Results for crystals that contain selenium: density of states near the Fermi level and volume per atom

Below are 12 crystals that contain selenium. Their density of states near the Fermi level and volume per atom come from PBE+D3(BJ) calculations run in GPAW. The mean atomic mass needs no calculation of the crystal. It is fixed by the chemical formula.

```
crystal             DOS within 0.2 eV of the Fermi level (states/eV per atom)  mean atomic mass (u)  volume per atom (Å³)
HfPd2Te4Se2 (P3m1)                                                      0.481                 117.7                 23.79
InAuSe2 (P3m1)                                                          0.194                 117.4                 28.02
VPtTe2Se2 (Cm)                                                          0.469                 109.9                 21.76
NbTeSe (P-6m2)                                                          1.067                  99.8                 23.06
HfTaVSe6 (R3)                                                           0.464                  98.2                 21.58
ZrTaSe4 (P2/m)                                                          0.370                  98.0                 22.35
Hf2TaSe3S3 (P3m1)                                                       0.290                  96.8                 21.78
TaPtSeS3 (Pm)                                                           0.559                  91.9                 19.41
VInSe4 (P2/m)                                                           0.551                  80.3                 22.00
VAsSe4 (P-6m2)                                                          0.340                  73.6                 20.89
VInSe2O2 (P-6m2)                                                        0.440                  59.3                 15.95
Li2Ga2Se3S (P3m1)                                                       0.123                  52.8                 19.14
```

On the whole, the mean atomic mass rises with the volume per atom: where the volume per atom is larger, the mean atomic mass tends to be higher too. ZrTaSe4 and VPtTe2Se2 go the other way. Although the volume per atom of ZrTaSe4 is larger (22.35 Å³ versus 21.76 Å³), its mean atomic mass of 98.0 u is lower than the 109.9 u found for VPtTe2Se2. The same holds for VInSe4 against HfTaVSe6. With 22.00 Å³, the volume per atom of VInSe4 is larger than that of HfTaVSe6 (21.58 Å³), and still the mean atomic mass of VInSe4, 80.3 u, is lower than that of HfTaVSe6, 98.2 u. With a volume per atom of 19.41 Å³ for TaPtSeS3 and 19.14 Å³ for Li2Ga2Se3S, the two are close in volume per atom. Their mean atomic masses, 91.9 u and 52.8 u, are not. No crystal here has a volume per atom above that of InAuSe2, which is 28.02 Å³, and none has one below that of VInSe2O2, which is 15.95 Å³.